# Table of calculated lattice parameter c and basal-plane product of resistivity and mean free path: crystals of space group R3m that contain carbon

For 8 crystals of space group R3m that contain carbon, the lattice parameter c and basal-plane product of resistivity and mean free path were calculated with PBEsol, using GPAW. The results are given in the table below.

```
crystal  c (Å)  basal-plane product of resistivity and mean free path (×10⁻¹⁶ Ω m²)
Hf2CN    17.01                                                               15.647
TaNbC2   16.61                                                               10.502
TiTaC2   16.41                                                               13.942
ZrTaCN   15.65                                                                8.022
TaMoCN   15.27                                                                7.092
NbVBC    15.07                                                               11.122
NbVCN    14.75                                                                7.728
WMoC     14.48                                                                7.315
```

Of the crystals in the table, Hf2CN has the largest basal-plane product of resistivity and mean free path, at 15.647 ×10⁻¹⁶ Ω m², and TaMoCN has the smallest, at 7.092 ×10⁻¹⁶ Ω m². In most cases, a larger lattice parameter c goes together with a larger basal-plane product of resistivity and mean free path. One exception: ZrTaCN has a larger lattice parameter c than NbVBC (15.65 Å against 15.07 Å), while the basal-plane product of resistivity and mean free path of ZrTaCN is smaller (8.022 ×10⁻¹⁶ Ω m² against 11.122 ×10⁻¹⁶ Ω m²). A further exception appears for TaMoCN and NbVCN. Although the lattice parameter c of TaMoCN (15.27 Å) is larger than that of NbVCN (14.75 Å), the basal-plane product of resistivity and mean free path of TaMoCN, 7.092 ×10⁻¹⁶ Ω m², is smaller than the 7.728 ×10⁻¹⁶ Ω m² found for NbVCN.